The Young's modulus and mean nearest-neighbour distance of crystals that contain nickel

This section collects the Young's modulus and mean nearest-neighbour distance of 7 crystals that contain nickel. Every value was obtained from PBE calculations carried out in VASP.

```
crystal    structure  Young's modulus (GPa)  mean nearest-neighbour distance (Å)
Ni2AuSn      Heusler                     75                               2.6860
CaNi2    cubic Laves                    110                               2.6927
AlNi2Mo      Heusler                    114                               2.5581
AlNiWMo        F-43m                    130                               2.6569
CdNi3C         Pm-3m                    169                               2.0933
NiSi            Pmmn                    172                               2.3528
Ni2SiGe       Pmn2_1                    182                               2.3262
```

At 2.6927 Å, the mean nearest-neighbour distance of CaNi2 is largest among these crystals, and at 2.0933 Å, that of CdNi3C is smallest. On the whole, the Young's modulus runs against the mean nearest-neighbour distance, with crystals of larger mean nearest-neighbour distance mostly showing a lower Young's modulus. A counterexample is provided by CaNi2, whose mean nearest-neighbour distance of 2.6927 Å is larger than the 2.6860 Å of Ni2AuSn, while its Young's modulus of 110 GPa is higher than that of Ni2AuSn, which is 75 GPa.